**Calculated elastic constant C44, Young's modulus, elastic constant C12 and density for crystals of space group P-43m**

Here 12 crystals of space group P-43m appear with their elastic constant C44, Young's modulus, elastic constant C12 and density, each computed with r2SCAN+rVV10 using VASP 6.6.1.

| crystal | C44 (GPa) | Young's modulus (GPa) | C12 (GPa) | density (g/cm³) |
|---|---|---|---|---|
| H4BrN | 13.1 | 34.57 | 14.8 | 2.58 |
| Si5C3 | 162.4 | 317.03 | 104.7 | 2.94 |
| Si5Ge3 | 77.1 | 155.07 | 58.7 | 3.55 |
| GaIn3P4 | 51.1 | 100.11 | 57.4 | 4.65 |
| SiGe7 | 70.1 | 138.79 | 50.9 | 4.98 |
| In4AsP3 | 44.0 | 84.27 | 53.6 | 4.98 |
| GaIn3As4 | 42.0 | 83.13 | 48.2 | 5.55 |
| GaIn3Sb4 | 30.3 | 60.77 | 35.7 | 5.64 |
| In4AsN3 | 53.7 | 105.58 | 93.1 | 6.56 |
| GaIn3N4 | 96.0 | 165.56 | 139.1 | 6.78 |
| Ta4GeC3 | 10.4 | 65.95 | 146.0 | 10.73 |
| Au4BrN | 4.2 | 9.22 | 74.8 | 10.88 |

Au4BrN shows the lowest Young's modulus, 9.22 GPa, and Si5C3 the highest, 317.03 GPa. Crystals with a higher Young's modulus mostly have a higher elastic constant C44 as well. Ta4GeC3 and H4BrN go against this tendency: Ta4GeC3 has the higher Young's modulus (65.95 GPa against 34.57 GPa), yet its elastic constant C44 is lower (10.4 GPa against 13.1 GPa). The 3 crystals that contain silicon have a mean Young's modulus of 203.63 GPa, the others one of 78.80 GPa.